Volume per atom and net spin moment per atom of crystals that contain zinc

For each of 13 crystals that contain zinc the table gives volume per atom and net spin moment per atom from WC calculations run in SIESTA.

```
crystal             volume per atom (Å³)  net moment per atom (μB)
Mn2Zn2Te3Se (P3m1)                  22.2                     1.201
Mn3Zn4Au (Cmmm)                     13.6                     1.113
Mn3Zn4Ag (Cmmm)                     13.5                     1.108
Mn3Zn4Pt (Cmmm)                     13.3                     1.169
MnZn3 (Cu3Au type)                  13.1                     0.624
MnZn (CsCl type)                    12.7                     1.405
Mn3Zn4Cu (Cmmm)                     12.6                     1.058
Mn3Zn4Ni (Cmmm)                     12.5                     1.139
Zn4CdCoO6 (R3)                      12.3                     0.258
Zn4CdCuO6 (R3)                      12.2                     0.083
Mn4ZnO8 (R-3m)                      10.6                     0.879
Mn3Zn2O8 (C2/m)                     10.1                     0.692
Mg2ZnCuO4 (R3m)                      9.5                     0.124
```

Sorting by net spin moment per atom roughly sorts by volume per atom as well, with larger volumes per atom mostly among crystals of larger net spin moment per atom. Not every pair fits. Although the net spin moment per atom of MnZn is larger than that of Mn3Zn4Au (1.405 μB, 1.113 μB), its volume per atom, 12.7 Å³, is smaller than the 13.6 Å³ of Mn3Zn4Au. Mn3Zn4Ni is another exception: its net spin moment per atom is larger than that of MnZn3 (1.139 μB against 0.624 μB), yet its volume per atom, 12.5 Å³, is smaller than the 13.1 Å³ of MnZn3. The largest net spin moment per atom belongs to MnZn, at 1.405 μB, and the smallest net spin moment per atom to Zn4CdCuO6, at 0.083 μB.